## Table of volume per atom, net spin moment per atom and formation energy for crystals of space group R-3m that contain oxygen

For 7 crystals of space group R-3m that contain oxygen, the table gives the volume per atom, net spin moment per atom and formation energy as calculated with PBE+U in VASP. The column of mean atomic mass is derived from the formula rather than calculated.

| crystal | volume per atom (Å³) | mean atomic mass (u) | net moment per atom (μB) | formation energy (eV/atom) |
|---|---|---|---|---|
| LiMn3CoO8 | 11.2 | 27.6 | 0.7 | −1.799 |
| Mn3ZnAg2O8 | 11.8 | 41.0 | 0.6 | −1.474 |
| V3Mn2Sb3O14 | 11.6 | 38.7 | 0.5 | −2.020 |
| CaV3NiO8 | 13.3 | 29.2 | 0.4 | −2.409 |
| Co5SbO8 | 11.2 | 38.9 | 0.1 | −1.506 |
| K2NiS2O6 | 14.0 | 27.0 | 0.0 | −1.857 |
| CaTa2V2O11 | 14.9 | 42.5 | 0.0 | −2.987 |

A larger net spin moment per atom mostly goes with a smaller volume per atom. The tendency does not hold for Mn3ZnAg2O8 and Co5SbO8: the net spin moment per atom of Mn3ZnAg2O8 is larger (0.6 μB against 0.1 μB), but its volume per atom, 11.8 Å³, is larger than that of Co5SbO8, 11.2 Å³. A mean net spin moment per atom of 0.6 μB holds for the 3 crystals that contain manganese, and one of 0.1 μB for the others.